# Results for crystals that contain oxygen: band gaps

The following table holds results for 9 crystals that contain oxygen, namely their band gaps. These were computed with DD-r2SCANH in the unnamed code. Before these calculations, the structures had been relaxed with a different method, r2SCAN. The mean atomic mass in the table is not a result of the calculations. It follows directly from the chemical formula.

| crystal | structure | mean atomic mass (u) | band gap (eV) |
|---|---|---|---|
| CaMgC2O6 | R-3 | 18 | 9.77 |
| Lu2ScAlO6 | C2/m | 52 | 6.63 |
| SnO2 | P3_221 | 50 | 4.82 |
| Ba2HfTiO6 | Fm-3m | 60 | 4.60 |
| K2TaNbO6 | Cm | 45 | 4.22 |
| TiO2 | I4_1/amd | 27 | 3.94 |
| K2TaNbO6 | Fm-3m | 45 | 3.71 |
| RbKNb2O6 | I4mm | 41 | 3.54 |
| KNbO3 | P4mm | 36 | 3.53 |

The two ends of the band gap column are CaMgC2O6, whose value of 9.77 eV is the largest, and KNbO3, whose value of 3.53 eV is the smallest. Knowing the mean atomic mass of a crystal in this set says little about its band gap. The 4 crystals that contain niobium have a mean band gap of 3.75 eV, against 5.95 eV for the rest.